Calculations with PBE+U in VASP gave the band gap on the k-point mesh, formation energy and net spin moment per atom of 9 crystals of space group C2/m, which the table reports. Gaps under 0.1 eV are given as zero. The mean atomic mass is taken from the formula, not calculated.

| crystal | gap on the k-point mesh (eV) | formation energy (eV/atom) | mean atomic mass (u) | net moment per atom (μB) |
|---|---|---|---|---|
| Na2Co3PdO6 | 1.06 | -1.296 | 35 | 0.2 |
| V2Ag3SbO6 | 0.00 | -1.508 | 54 | 0.0 |
| Rb2KMnO3 | 1.01 | -1.655 | 45 | 0.0 |
| Rb2K2Mn3O6 | 0.00 | -1.791 | 39 | 0.8 |
| Mn4Sn2O9F2 | 0.00 | -1.813 | 38 | 0.7 |
| Li2Cr2TeO6 | 1.10 | -1.932 | 31 | 0.0 |
| RbVW2O8 | 2.08 | -2.272 | 53 | 0.0 |
| CsVMo2O8 | 2.04 | -2.284 | 42 | 0.0 |
| K2Ta4Fe2O13 | 2.32 | -2.889 | 53 | 0.4 |

Crystals with a larger band gap on the k-point mesh tend to have a lower formation energy. Compared with Rb2K2Mn3O6, Na2Co3PdO6 has a larger band gap on the k-point mesh (1.06 eV against 0.00 eV) but a formation energy that is higher (-1.296 eV/atom against -1.791 eV/atom). This pair runs against the tendency. The formation energy ranges from -2.889 eV/atom for K2Ta4Fe2O13 to -1.296 eV/atom for Na2Co3PdO6.